## Crystals that contain lead and their Poisson's ratio and density

Calculations with LDA in the unnamed code gave the Poisson's ratio and density of 9 crystals that contain lead. The table shows the results.

```
crystal	Poisson's ratio	density (g/cm³)
CsPbBr2Cl (P4/mmm)	0.337	4.8
NbPbS2 (P6_3/mmc)	0.346	7.3
Si2Pb3C (I-4m2)	0.309	7.6
CsPbBrCl2 (P4/mmm)	0.339	4.6
PbZrO3 (cubic perovskite)	0.295	8.3
PbTe (rock salt)	0.249	8.6
Pb4ICl7 (Pm)	0.323	6.6
MoPb2 (P6_222)	0.312	13.4
TiRuPb2O6 (P4/mmm)	0.316	9.4
```

The density ranges from 4.6 g/cm³ for CsPbBrCl2 to 13.4 g/cm³ for MoPb2. In most cases, a higher density comes with a lower Poisson's ratio.

NbPbS2 and CsPbBr2Cl go against this trend. NbPbS2 has the higher density of the two, 7.3 g/cm³ against 4.8 g/cm³. Yet its Poisson's ratio is higher: 0.346 against 0.337. MoPb2 and PbZrO3 also break the trend. MoPb2 has the higher density, 13.4 g/cm³ compared with 8.3 g/cm³. But its Poisson's ratio, 0.312, is higher than the 0.295 of PbZrO3. A mean density of 5.3 g/cm³ holds for the 3 crystals that contain chlorine. The other crystals have a mean density of 9.1 g/cm³.